This data set lists the volume per atom and effective electron mass of 15 crystals of space group C2, all calculated with PBEsol in VASP.

| crystal | volume per atom (Å³) | electron mass (mₑ) |
|---|---|---|
| AlIn3Hg2Te8 | 33.95 | 0.1 |
| HfWO5 | 12.16 | 2.0 |
| TaNbAg2O6 | 16.05 | 0.7 |
| YAlN2 | 13.67 | 0.7 |
| ZrTiFe2Pb2Bi2O12 | 13.60 | 1.4 |
| Pb3P2O8 | 13.98 | 0.7 |
| AlGa3Cd2Se8 | 25.27 | 0.1 |
| Mg2Cd2TeSe3 | 28.68 | 0.1 |
| BeAg2SiS4 | 18.80 | 0.3 |
| Zn3SiGe2P6 | 19.34 | 0.2 |
| AlGa2As2P | 21.87 | 0.1 |
| Sc6AlGaN8 | 10.67 | 0.3 |
| Cu5Ag3O4 | 14.38 | 1.1 |
| K4TiCO6 | 16.39 | 0.6 |
| Li2Ga2Se3S | 22.15 | 0.3 |

The volume per atom ranges from 10.67 Å³ for Sc6AlGaN8 to 33.95 Å³ for AlIn3Hg2Te8. Crystals with a larger volume per atom mostly have a smaller effective electron mass, though not in every case. Compare Cu5Ag3O4 with Sc6AlGaN8. Although Cu5Ag3O4 has the larger volume per atom (14.38 Å³, against 10.67 Å³ for Sc6AlGaN8), its effective electron mass of 1.1 mₑ is larger than the 0.3 mₑ of Sc6AlGaN8. The 3 crystals that contain selenium have a mean volume per atom of 25.37 Å³, and the others one of 17.07 Å³.

Not every crystal here is known to be makeable. Calculations like these cannot settle that, and some of the crystals exist only on paper.